For 13 crystals of three elements, the density and mean nearest-neighbour distance were calculated with PET-OMat-S, using UPET 0.3.1, and are given below.

\begin{tabular}{lrrr}
\hline
crystal & structure & density (g/cm³) & mean nearest-neighbour distance (Å) \\
\hline
CaCu2Si2 & I4/mmm & 4.5 & 2.528 \\
Ge3PbTe4 & Cm & 6.4 & 2.871 \\
Ni4Si3Ge & R3 & 6.8 & 2.377 \\
Na3ScF6 & Fm-3m & 2.5 & 2.226 \\
Ag2CO3 & P-1 & 5.2 & 1.612 \\
NbCo4W & F-43m & 11.5 & 2.489 \\
Zr2HfN3 & P2\_1/m & 9.3 & 2.259 \\
Ga5InN6 & Cm & 6.1 & 1.978 \\
NaZnAs & half-Heusler & 4.2 & 2.751 \\
CoHO2 & Cmcm & 5.0 & 1.562 \\
FeNiB2 & P2\_1/m & 7.1 & 1.956 \\
Ni4PdPt & R-3m & 11.1 & 2.384 \\
MnCoO3 & R-3 & 5.3 & 1.952 \\
\hline
\end{tabular}

The mean nearest-neighbour distance ranged from 1.562 Å for CoHO2 to 2.871 Å for Ge3PbTe4. No clear relation between the mean nearest-neighbour distance and the density was seen in this table.